### Calculated electron affinity, mean nearest-neighbour distance and ionisation energy for films with (11-20) faces

This data set contains 9 films with (11-20) faces. For each, the unnamed code with PBEsol provides the calculated electron affinity, mean nearest-neighbour distance and ionisation energy.

```
crystal            crystal structure    film  electron affinity (eV)  mean nearest-neighbour distance (Å)  ionisation energy (eV)
Zn4CdTeSe4(11-20)                R3m   6.1 Å                     3.8                                2.444                   5.561
Zn2CdHgS4(11-20)                P3m1   9.8 Å                     4.2                                2.338                   5.796
InF3(11-20)                     R-3c  13.5 Å                     6.7                                2.046                   9.590
MgSnAs2(11-20)                   R3m   4.3 Å                     4.2                                2.530                   5.423
MgGaInO4(11-20)                  R3m   6.7 Å                     4.3                                1.949                   6.127
NaBiS2(11-20)                   R-3m   6.1 Å                     4.0                                2.757                   4.519
GaInAs2(11-20)                  P3m1   4.1 Å                     3.7                                2.467                   5.443
ZnAl4As4Se(11-20)                R3m   6.0 Å                     5.0                                2.416                   5.347
Zn3Hg2S5(11-20)                  R3m   7.8 Å                     4.4                                2.326                   5.899
```

At 9.590 eV, the ionisation energy of InF3(11-20) is the highest in the table. NaBiS2(11-20) sits at the other end with 4.519 eV. The data show a tendency for the ionisation energy to fall as the mean nearest-neighbour distance rises, so crystals with a larger mean nearest-neighbour distance mostly show a lower ionisation energy. GaInAs2(11-20) and ZnAl4As4Se(11-20) run against this tendency: GaInAs2(11-20) has the larger mean nearest-neighbour distance (2.467 Å against 2.416 Å), yet its ionisation energy is higher (5.443 eV against 5.347 eV). The mean ionisation energy is 7.053 eV among the 3 crystals that contain indium and 5.424 eV among the others.